This section reports Debye temperature, formation energy and volume per atom of 13 crystals of three elements, computed with SevenNet-l3i5 in SevenNet. The mean atomic mass requires no calculation beyond the formula of each crystal.

| crystal | elastic Debye temperature (K) | formation energy (eV/atom) | mean atomic mass (u) | volume per atom (Å³) |
|---|---|---|---|---|
| TaFe2W (Heusler) | 198.3 | -0.16 | 119.1 | 14.0 |
| PdPtSi (Pm) | 203.2 | -0.67 | 109.9 | 14.7 |
| Sn4TeS7 (R3m) | 212.9 | -0.33 | 68.9 | 25.7 |
| Ni5GeAs (P4/mmm) | 359.5 | -0.27 | 63.0 | 12.3 |
| Co3Ni2Cu3 (P2/m) | 424.6 | 0.06 | 60.6 | 11.1 |
| HfSnO4 (C2/m) | 349.5 | -2.55 | 60.2 | 14.2 |
| LaFeS3 (cubic perovskite) | 291.5 | -1.03 | 58.2 | 18.5 |
| FeCo2Ni (P2/m) | 418.1 | -0.02 | 58.1 | 11.2 |
| Ti2AlRu (P4/mmm) | 279.5 | -0.58 | 55.9 | 15.2 |
| Ca2AuO3 (C2/m) | 336.3 | -1.94 | 54.2 | 14.4 |
| Ti4NbN5 (C2/m) | 731.0 | -1.62 | 35.4 | 9.9 |
| CoNiB2 (Amm2) | 595.9 | -0.31 | 34.8 | 7.9 |
| ScAlO3 (cubic perovskite) | 811.2 | -2.83 | 24.0 | 9.7 |

The highest Debye temperature in the table belongs to ScAlO3 (811.2 K), the lowest to TaFe2W (198.3 K). The Debye temperature and the volume per atom broadly move in opposite directions: a higher Debye temperature usually comes with a smaller volume per atom. The tendency does not hold for LaFeS3 compared with TaFe2W. With a higher Debye temperature (291.5 K, against 198.3 K for TaFe2W), LaFeS3 has a larger volume per atom, 18.5 Å³ against 14.0 Å³.